For 11 crystals that contain zirconium, I calculated the density, volume per atom and shear modulus with PET-OMat-S as implemented in UPET. The results are collected in the following table. I derived the mean atomic mass from the chemical formula, not from the calculations.

| crystal | structure | density (g/cm³) | volume per atom (Å³) | mean atomic mass (u) | shear modulus (GPa) |
|---|---|---|---|---|---|
| ZrHf2BCN | Pm | 10.43 | 12.868 | 80.8 | 152.7 |
| Zr2HfO6 | C2 | 3.33 | 25.318 | 50.8 | 9.6 |
| Zr3HfN4 | P-6m2 | 8.76 | 12.044 | 63.5 | 140.1 |
| ZrTiCu | P4/nmm | 6.41 | 17.487 | 67.5 | 34.1 |
| Zr2CN | P4/mmm | 6.88 | 12.582 | 52.1 | 160.2 |
| Zr2InFeCo | Cmmm | 7.85 | 17.439 | 82.4 | 53.4 |
| ZrHfNb2N4 | Pmm2 | 9.31 | 11.404 | 63.9 | 145.5 |
| CaZrCo4Si4 | C2/m | 5.61 | 14.195 | 47.9 | 90.5 |
| ScZr2HfN | Cmc2_1 | 7.33 | 19.029 | 84.0 | 57.3 |
| ZrNbC | P2/m | 6.90 | 15.738 | 65.4 | 84.1 |
| Zr6Sn2B | P-62m | 7.02 | 20.921 | 88.4 | 60.4 |

The lowest shear modulus in this set is that of Zr2HfO6 (9.6 GPa), and the highest is that of Zr2CN (160.2 GPa). Crystals with a higher shear modulus tend to have a smaller volume per atom, although the trend is not without exceptions.

For ZrHf2BCN and Zr3HfN4, the trend is reversed: ZrHf2BCN has the higher shear modulus of the two (152.7 GPa and 140.1 GPa), but the volume per atom of ZrHf2BCN (12.868 Å³) is larger than that of Zr3HfN4 (12.044 Å³). I find a mean shear modulus of 131.2 GPa for the 5 crystals that contain nitrogen, and 55.4 GPa for the rest.